### Poisson's ratio, Young's modulus and lattice parameter a for crystals with the cubic perovskite structure

Listed below are 14 crystals with the cubic perovskite structure with their Poisson's ratio, Young's modulus and lattice parameter a, all calculated with MACE-MPA-0 in MACE 0.3.16.

| crystal | Poisson's ratio | Young's modulus (GPa) | a (Å) |
|---|---|---|---|
| TiGeO3 | 0.33 | 159.5 | 3.890 |
| SrTiO3 | 0.24 | 269.0 | 3.943 |
| NaSbO3 | 0.23 | 244.3 | 3.965 |
| KTaO3 | 0.24 | 277.0 | 4.030 |
| BaNbO3 | 0.30 | 186.0 | 4.151 |
| CdPbO3 | 0.36 | 83.3 | 4.195 |
| NaMnF3 | 0.32 | 68.2 | 4.210 |
| KMnF3 | 0.28 | 77.0 | 4.277 |
| SrPbO3 | 0.28 | 147.1 | 4.287 |
| RbMnF3 | 0.26 | 77.5 | 4.331 |
| CsMnF3 | 0.26 | 77.7 | 4.408 |
| PaBaO3 | 0.29 | 132.8 | 4.482 |
| SrGeS3 | 0.32 | 61.7 | 4.815 |
| CsSnBr3 | 0.29 | 24.0 | 5.885 |

At 277.0 GPa, the Young's modulus of KTaO3 is the highest listed. CsSnBr3 sits at the other end with 24.0 GPa. As a rule, though not always, the entries with a higher Young's modulus show a smaller lattice parameter a.

Consider PaBaO3 and NaMnF3. Although the Young's modulus of PaBaO3 is higher (132.8 GPa against 68.2 GPa), its lattice parameter a is larger: 4.482 Å against 4.210 Å. Splitting the table, the 8 crystals that contain oxygen average 187.4 GPa in Young's modulus, while the others average 64.3 GPa.